Crystals of space group P2_1/c that contain oxygen: calculated mean nearest-neighbour distance and density

We used UPET with PET-MAD-S 1.6+D3(BJ) to calculate the mean nearest-neighbour distance and density of 8 crystals of space group P2_1/c that contain oxygen, and the table summarizes what came out. The mean atomic mass is not a result of the calculations but follows directly from the formula.

| crystal | mean atomic mass (u) | mean nearest-neighbour distance (Å) | density (g/cm³) |
|---|---|---|---|
| ZrO2 | 41.1 | 2.09 | 5.833 |
| HfO2 | 70.2 | 2.07 | 10.142 |
| TiGeO4 | 30.7 | 1.89 | 5.222 |
| HfSiO4 | 45.1 | 1.82 | 7.583 |
| SnSiO4 | 35.1 | 1.81 | 6.020 |
| TiSiO4 | 23.3 | 1.79 | 4.338 |
| SiGeO4 | 27.5 | 1.78 | 5.383 |
| H10C14SNO | 8.9 | 1.17 | 1.488 |

The mean nearest-neighbour distance is largest for ZrO2 (2.09 Å) and smallest for H10C14SNO (1.17 Å). The mean nearest-neighbour distance and the mean atomic mass broadly rise together: a larger mean nearest-neighbour distance usually comes with a higher mean atomic mass. ZrO2 and HfO2 go against this tendency: with a mean nearest-neighbour distance of 2.09 Å, ZrO2 exceeds HfO2 (2.07 Å) in this respect, yet its mean atomic mass, 41.1 u, is lower than that of HfO2, 70.2 u. Although the mean nearest-neighbour distance is almost identical for ZrO2 (2.09 Å) and HfO2 (2.07 Å), the mean atomic mass is 41.1 u for the former and 70.2 u for the latter.